## Table of formation energy and band gap for crystals of space group P4/nmm

For 11 crystals of space group P4/nmm I calculated the formation energy and band gap with rev-vdW-DF2, using Quantum ESPRESSO 7.5, and collected the results below.

\begin{tabular}{lrr}
\hline
crystal & formation energy (eV/atom) & band gap (eV) \\
\hline
P2Te & 0.18 & 0.0 \\
Bi2Te & 0.09 & 0.0 \\
CdSnTeSe & -0.39 & 0.0 \\
SrPbH4 & -0.16 & 0.8 \\
PCl5 & -0.68 & 1.0 \\
BaGeBr4 & -1.60 & 2.3 \\
SrPbBr4 & -1.62 & 2.4 \\
GeSnF4 & -2.16 & 2.9 \\
SrPbCl4 & -1.86 & 3.2 \\
BaGeF4 & -3.10 & 4.0 \\
SrPbF4 & -3.14 & 4.2 \\
\hline
\end{tabular}

Formation energy and band gap tend to move in opposite directions here. The crystals with a higher formation energy mostly show a smaller band gap. This does not hold for SrPbH4 and CdSnTeSe, though: the formation energy of SrPbH4 is higher (-0.16 eV/atom compared with -0.39 eV/atom), yet its band gap is larger than that of CdSnTeSe (0.8 eV compared with 0.0 eV). With only one element changing down its group, the formation energy goes up step by step: SrPbF4 -3.14 eV/atom, SrPbCl4 -1.86 eV/atom, SrPbBr4 -1.62 eV/atom.